Nitrogen-doped crystals compared by distance to the site's neighbours and substitution energy

This table covers 17 nitrogen-doped crystals. Its columns hold the distance to the site's neighbours and substitution energy, which we obtain from MACE-MPA-0 calculations in MACE.

| crystal | crystal structure | defect | mean distance to neighbours (Å) | substitution energy (eV) |
|---|---|---|---|---|
| YTaO4 | P2_1 | N-doped, cell of 24 atoms | 2.3653 | 4.33 |
| ZrHfC2 | R-3m | N-doped, cell of 28 atoms | 2.3485 | -2.06 |
| OsS2 | Pa-3 | N-doped, cell of 48 atoms | 2.2337 | 3.07 |
| Mg2ZnCdO4 | P4/mmm | N-doped, cell of 32 atoms | 2.1931 | 4.47 |
| PtS | P4_2/mmc | N-doped, +1.5% biaxial strain in the (001) plane, cell of 32 atoms | 2.1486 | 3.10 |
| ZnCdO2 | R3m | N-doped, cell of 28 atoms | 2.0920 | 4.34 |
| Si7C | P-4m2 | N-doped, cell of 32 atoms | 2.0729 | -0.75 |
| NaLaZr2O6 | Imm2 | N-doped, cell of 30 atoms | 2.0684 | 4.80 |
| SrAg4PbO4 | C2 | N-doped, cell of 30 atoms | 2.0495 | 3.63 |
| AlGa2AsP2 | Imm2 | N-doped, cell of 30 atoms | 2.0490 | 0.35 |
| NbAlO4 | Pbcn | N-doped, cell of 48 atoms | 2.0096 | 4.77 |
| LiTi2O4 | Imm2 | N-doped, cell of 35 atoms | 1.9990 | 2.60 |
| MgZn5O6 | P3m1 | N-doped, cell of 48 atoms | 1.9836 | 5.34 |
| Ta2O5 | Pbam | N-doped, cell of 28 atoms | 1.9466 | 4.85 |
| SiC | P6_3mc | N-doped, cell of 48 atoms | 1.9465 | -0.95 |
| TiSiC2 | P3m1 | N-doped, cell of 36 atoms | 1.9363 | -3.30 |
| TiRu3O8 | Cmmm | N-doped, cell of 24 atoms | 1.8962 | 2.34 |

Of all entries, N-doped MgZn5O6 shows the highest substitution energy (5.34 eV), while N-doped TiSiC2 shows the lowest substitution energy (-3.30 eV). Across the table, the substitution energy and the distance to the site's neighbours vary without a clear pattern between them. On average, the substitution energy is -1.76 eV for the 4 crystals that contain carbon and 3.69 eV for the others.

These are neutral defects. Their energies use the pure elements as the reservoir for exchanged atoms.